Computed elastic constant C33 and longitudinal speed of sound for crystals of four elements

The elastic constant C33 and longitudinal speed of sound of 6 crystals of four elements were calculated with r2SCAN in the unnamed code, and the results are collected in the following table.

```
crystal    structure  C33 (GPa)  longitudinal speed of sound (km/s)
Zn2GaPN4         I-4        284                                 7.8
AlInAsP         P3m1        151                                 5.3
Cd2BiSbO6         R3        142                                 4.8
AlInSbAs        P3m1        120                                 4.4
Cu2ZnSnS4      I-42m        103                                 5.1
ZnAg2SnS4      I-42m         87                                 4.2
```

Longitudinal speed of sound and elastic constant C33 are positively correlated in this set: crystals whose longitudinal speed of sound is higher mostly have a higher elastic constant C33. One exception concerns Cu2ZnSnS4 and Cd2BiSbO6. The longitudinal speed of sound is higher for Cu2ZnSnS4 (5.1 km/s) than for Cd2BiSbO6 (4.8 km/s), whereas the elastic constant C33 is lower for Cu2ZnSnS4 (103 GPa) than for Cd2BiSbO6 (142 GPa). Among these crystals, Zn2GaPN4 has the highest elastic constant C33 (284 GPa) and ZnAg2SnS4 the lowest elastic constant C33 (87 GPa).